This table holds 8 crystals of space group P6_3mc. Each row gives the Poisson's ratio and Young's modulus, calculated with MACE-MPA-0 in MACE.

```
crystal   Poisson's ratio  Young's modulus (GPa)
SrCaMg4            0.2461                   42.4
BaGeO3             0.2727                   68.0
ZnHg3S4            0.3494                   46.5
BaIn2SbP           0.2809                   49.3
MgIn2SbP           0.3516                   39.4
AlInCO             0.3200                  174.6
CaIn2SbP           0.2959                   50.6
SrIn2SbP           0.2853                   50.3
```

In this table the Young's modulus and the Poisson's ratio show no clear relation. SrCaMg4 shows the lowest Poisson's ratio, 0.2461. MgIn2SbP shows the highest, 0.3516.